For 8 crystals of space group R-3c, I calculated the density and mean nearest-neighbour distance with PET-OMat-S in UPET 0.3.1. The results are in the table below.

| crystal | density (g/cm³) | mean nearest-neighbour distance (Å) |
|---|---|---|
| NaNO3 | 2.16 | 1.503 |
| CaCO3 | 2.62 | 1.517 |
| CaSiO3 | 2.71 | 1.748 |
| CaGeO3 | 3.58 | 1.852 |
| Co3C | 8.13 | 1.876 |
| FeF3 | 3.42 | 1.958 |
| AlInO3 | 6.12 | 1.964 |
| PrAlO3 | 6.53 | 2.022 |

- Crystals with a larger mean nearest-neighbour distance tend, on the whole, to have a higher density as well.
- For AlInO3 and Co3C the tendency is reversed. The mean nearest-neighbour distance is 1.964 Å for AlInO3 and 1.876 Å for Co3C, while the density is 6.12 g/cm³ and 8.13 g/cm³, so that the density of AlInO3 is lower despite its larger mean nearest-neighbour distance.
- For CaCO3 2.62 g/cm³, CaSiO3 2.71 g/cm³, CaGeO3 3.58 g/cm³, in which one element is replaced by the next one down its group, the density rises each time.
- The density is highest for Co3C and lowest for NaNO3, at 8.13 g/cm³ and 2.16 g/cm³.